The table lists the bulk modulus, transverse speed of sound and density of 13 crystals of 5 elements, calculated with PET-MAD-S 1.6+D3(BJ) in UPET.

```
crystal	structure	bulk modulus (GPa)	transverse speed of sound (km/s)	density (g/cm³)
Sc4AlGaIn2N8	Cm	217.15	4.8	5.91
YSc4Al4GaN10	C2	215.91	5.7	4.81
Zr2Zn4SiGeN8	P1	169.26	3.5	5.68
Y2Sc2GaInN6	C2	162.70	3.1	6.01
Cs2NbW2SbO12	C2/m	120.68	3.7	6.26
AlInAg2W4O16	P2	110.81	2.2	7.81
ZnBeGaCuS4	I-4	85.66	3.2	4.01
Zn2Cd2SiGeS8	C2/m	83.57	2.5	4.34
Ga3In3Sb2As2P2	Pmm2	58.99	2.4	5.33
Ga2CuAgTe3Se	Pc	50.93	1.8	5.89
Mg2Cd2TeSeS2	Pm	50.33	2.0	4.23
CdCu4HgSn2Te8	Amm2	49.22	1.6	6.36
Cd2CuAg3Ge2Te8	C2	46.27	1.5	6.00
```

AlInAg2W4O16 has the highest density in the table (7.81 g/cm³), ZnBeGaCuS4 the lowest density (4.01 g/cm³). Knowing the density says little here about the transverse speed of sound. Averaged over the 3 crystals that contain sulfur, the density is 4.19 g/cm³. Over the others it is 6.01 g/cm³. With almost equal density, 5.91 g/cm³ for Sc4AlGaIn2N8 and 6.01 g/cm³ for Y2Sc2GaInN6, the two differ clearly in transverse speed of sound: 4.8 km/s against 3.1 km/s.